This table holds calculated maximum zone-centre phonon frequency without LO shift and density for 9 crystals of space group P3m1. The calculations used PET-OMat-S+D3(BJ) and were run in UPET.

| crystal | max. phonon at Γ, no LO shift (cm⁻¹) | density (g/cm³) |
|---|---|---|
| ZrSn2Se2S4 | 345.66 | 4.9 |
| ZnPbI4 | 155.17 | 6.0 |
| GaIn3S4 | 305.83 | 4.5 |
| MgCd2Te2Se | 296.13 | 5.1 |
| AlGa2SbAs2 | 365.66 | 4.9 |
| Bi5SbTe7Se2 | 164.75 | 7.6 |
| Zn2CdTeSe2 | 216.33 | 5.5 |
| Zr2HfSeS5 | 345.91 | 5.0 |
| ZnCdSeS | 297.33 | 5.0 |

Bi5SbTe7Se2 has the highest density in the table, at 7.6 g/cm³. GaIn3S4 has the lowest, at 4.5 g/cm³. The maximum zone-centre phonon frequency without LO shift and the density tend to move in opposite directions in this table. The tendency does not hold for Zr2HfSeS5 and GaIn3S4. Here Zr2HfSeS5 has the higher maximum zone-centre phonon frequency without LO shift, 345.91 cm⁻¹ against 305.83 cm⁻¹, but a higher density, 5.0 g/cm³ against 4.5 g/cm³. The 3 crystals that contain tellurium have a mean density of 6.1 g/cm³. The others have a mean of 5.0 g/cm³.